Exercise on crystals that contain indium: density and volume per atom

For this exercise we calculated the density and volume per atom of 15 crystals that contain indium with r2SCAN, using the unnamed code, and collected the results in the table. Mind that the mean atomic mass was not calculated in the same sense as the other columns: it is fixed by the chemical formula.

```
crystal             density (g/cm³)  volume per atom (Å³)  mean atomic mass (u)
InBi (zinc blende)              7.0                38.558                   162
AlInIr6 (P4/mmm)               18.2                14.756                   162
InSb (zinc blende)              5.6                35.226                   118
In6BSb7 (R3)                    5.7                32.041                   111
InCuSe2 (I-42d)                 5.7                24.565                    84
LuIn3C3 (P6_3/mmc)              8.3                15.968                    79
Y3InN (Pm-3m)                   5.9                22.256                    79
ZrHf3In4N8 (I4mm)              10.2                12.238                    75
InCu5 (P-62m)                   9.2                13.026                    72
In2Ag2SO3 (Pm)                  6.9                15.899                    66
InN (rock salt)                 8.5                12.610                    64
InAgO2 (R-3m)                   7.2                14.752                    64
In2O3 (C2/m)                    7.0                13.197                    56
Ga4InP5 (R3m)                   4.3                21.315                    55
KInP2S7 (C2)                    2.6                25.723                    40
```

Crystals with a larger volume per atom mostly have a lower density, although this is a tendency rather than a strict rule. Compare InBi with Ga4InP5. Although InBi has the larger volume per atom of the two (38.558 Å³ against 21.315 Å³), its density of 7.0 g/cm³ is higher than the 4.3 g/cm³ of Ga4InP5. Why is InBi denser than Ga4InP5 when its volume per atom is larger? Density is the mean atomic mass divided by the volume per atom, and the mean atomic mass of InBi, 162 u, is well above the 55 u of Ga4InP5. That is the full explanation. Of the crystals in the table, AlInIr6 has the highest density, 18.2 g/cm³, and KInP2S7 has the lowest, 2.6 g/cm³. AlInIr6 (14.756 Å³) and InAgO2 (14.752 Å³) are close in volume per atom, yet they stand well apart in density, at 18.2 g/cm³ and 7.2 g/cm³.